Crystals that contain oxygen: calculated band gaps

This table reports calculated band gaps for 13 crystals that contain oxygen. The calculations used r2SCAN+rVV10 in VASP. Structural relaxation preceded the calculations and was carried out with PBEsol. The column for mean atomic mass is derived from the formula and does not depend on the calculations.

| crystal | band gap (eV) | mean atomic mass (u) |
|---|---|---|
| Ca3SiO (Imma) | 0.2 | 33 |
| Ti2O (CdI2 type) | 0.0 | 37 |
| NaLiTaNbO6 (R3) | 4.7 | 40 |
| TaVO5 (P2/m) | 0.8 | 45 |
| BaGe2SnO7 (Imma) | 1.5 | 47 |
| Zn2SnO3 (Cm) | 1.6 | 50 |
| Ba2TiMoO6 (P4/mmm) | 0.0 | 51 |
| ZrHfO4 (P-4m2) | 4.8 | 56 |
| NdV2PbO5 (P4/mmm) | 0.0 | 59 |
| Ba2FeWO6 (Fm-3m) | 0.0 | 61 |
| Ba2Ca2HgPd3O8 (P4/mmm) | 0.0 | 63 |
| CuPb2TeO6 (Fm-3m) | 0.0 | 70 |
| TaPb2BiO6 (Amm2) | 1.7 | 90 |

The mean band gap is 2.4 eV among the 3 crystals that contain tantalum and 0.8 eV among the remainder. Within the present data, the band gap gives no clear indication of the mean atomic mass.